Crystals that contain rhodium: net spin moment per atom and band gap on the k-point mesh

We calculate the net spin moment per atom and band gap on the k-point mesh of 9 crystals that contain rhodium with r2SCAN, running VASP 6.6.1, and collect the results in this table. A prior relaxation with PBE+U provides the crystal structures for these calculations. Zero stands for any gap under 0.1 eV.

| crystal | net moment per atom (μB) | gap on the k-point mesh (eV) |
|---|---|---|
| Sr3CrRhO6 (R-3c) | 0.0 | 1.9 |
| Sr3MnRhO6 (C2/c) | 0.0 | 0.8 |
| VCoRhO4 (Imma) | 0.0 | 0.6 |
| Cr2RhP2O10 (P2_1/c) | 0.3 | 0.5 |
| VRhO3 (R3c) | 0.4 | 0.4 |
| NiRh2F8 (P2_1/c) | 0.2 | 0.2 |
| CsFeRhF6 (Imma) | 0.4 | 0.0 |
| Fe2RhO4 (spinel) | 1.4 | 0.0 |
| Cr2Rh2O7 (Fd-3m) | 0.4 | 0.0 |

A larger net spin moment per atom generally goes with a smaller band gap on the k-point mesh in this table. Compare Cr2RhP2O10 with NiRh2F8: Cr2RhP2O10 has a larger net spin moment per atom (0.3 μB against 0.2 μB), and still its band gap on the k-point mesh is larger (0.5 eV against 0.2 eV).